The table lists 15 crystals that contain tungsten with their bulk modulus, longitudinal speed of sound, minimum optical phonon frequency and formation energy. All values were calculated with PET-OMAD-S in UPET 0.3.1.

\begin{tabular}{lrrrr}
\hline
crystal & bulk modulus (GPa) & longitudinal speed of sound (km/s) & min. optical phonon at Γ (cm⁻¹) & formation energy (eV/atom) \\
\hline
Ta2Nb3WC6 (C2/m) & 295.00 & 6.4 & -63.52 & -0.516 \\
Pt3WSi4 (Pm) & 191.44 & 4.8 & 68.88 & -0.559 \\
NbWMo2 (Cmmm) & 237.96 & 5.4 & 96.65 & -0.037 \\
TiWSi4 (Cmme) & 169.71 & 6.6 & 98.11 & -0.485 \\
TiTaW2 (P4/mmm) & 205.59 & 4.1 & 102.29 & 0.001 \\
W3MoN4 (P-6m2) & 353.60 & 5.9 & 105.72 & -0.364 \\
WSiAs (P4/nmm) & 177.99 & 5.2 & 106.02 & -0.175 \\
Ti2TaW3 (P3m1) & 198.35 & 4.4 & 112.68 & -0.059 \\
VWN (P4/nmm) & 302.76 & 6.2 & 113.21 & -0.477 \\
NbWSi4 (Cmme) & 185.03 & 6.9 & 117.14 & -0.504 \\
Ti2WMoSi4 (Pmm2) & 176.91 & 6.1 & 123.99 & -0.422 \\
TaNbW2 (Pmmm) & 224.36 & 4.4 & 128.83 & -0.034 \\
ZrWSi3Ge (Amm2) & 160.85 & 6.1 & 129.71 & -0.356 \\
RuWSi2 (Heusler) & 241.47 & 5.6 & 145.99 & -0.269 \\
WMo2 (I4/mmm) & 272.50 & 5.5 & 155.55 & -0.005 \\
\hline
\end{tabular}

Crystals with a higher formation energy tend to have a lower longitudinal speed of sound. The rule is not strict. Compare ZrWSi3Ge and Pt3WSi4. The formation energy of ZrWSi3Ge is higher, at −0.356 eV/atom against −0.559 eV/atom. Yet its longitudinal speed of sound is higher: 6.1 km/s against 4.8 km/s. At the top of the range lies NbWSi4, with a longitudinal speed of sound of 6.9 km/s. At the bottom lies TiTaW2, with 4.1 km/s. We may divide the table into two groups. The 4 crystals that contain tantalum have a mean longitudinal speed of sound of 4.8 km/s. The others have one of 5.8 km/s. Negative values in this phonon table should be read as imaginary frequencies. Where such a frequency appears, the structure is not stable in the form given.